# Calculated mean nearest-neighbour distance and product of resistivity and mean free path of crystals of three elements

The following table gives mean nearest-neighbour distance and product of resistivity and mean free path for 16 crystals of three elements. These are calculated values, obtained with the unnamed plane-wave code at the r2SCAN level. The mean atomic mass is not a calculated result: it follows directly from the chemical formula.

| crystal | mean nearest-neighbour distance (Å) | mean atomic mass (u) | resistivity × mean free path (×10⁻¹⁶ Ω m²) |
|---|---|---|---|
| TiNbSi (P3m1) | 2.525 | 56.3 | 11.7 |
| TiVSi4 (F222) | 2.486 | 35.2 | 18.9 |
| AgPtW2 (Pmm2) | 2.735 | 167.7 | 12.9 |
| Zr2NbN3 (P-3m1) | 2.255 | 52.9 | 7.2 |
| WMoSi4 (P4/mmm) | 2.588 | 65.4 | 55.8 |
| ZrRuSi (half-Heusler) | 2.614 | 73.5 | 7.9 |
| CuSnSb (Pmn2_1) | 2.593 | 101.3 | 13.0 |
| CoNiSi2 (P4/mmm) | 2.387 | 43.4 | 9.5 |
| TaRuGe (P4/nmm) | 2.609 | 118.2 | 11.8 |
| Al2RhIr (Heusler) | 2.586 | 87.3 | 17.7 |
| Zr2CN (R3m) | 2.162 | 52.1 | 16.8 |
| TiTaAl4 (Amm2) | 2.716 | 56.1 | 14.0 |
| TaNb2Mo3 (P4/mmm) | 2.785 | 109.1 | 7.1 |
| Ti2TaRu3 (P4/mmm) | 2.672 | 96.6 | 15.8 |
| TiCo2Mo (Cmmm) | 2.589 | 65.4 | 6.4 |
| VWN2 (P-6m2) | 2.117 | 65.7 | 7.9 |

Comparing mean atomic mass with product of resistivity and mean free path across the table shows no obvious pattern.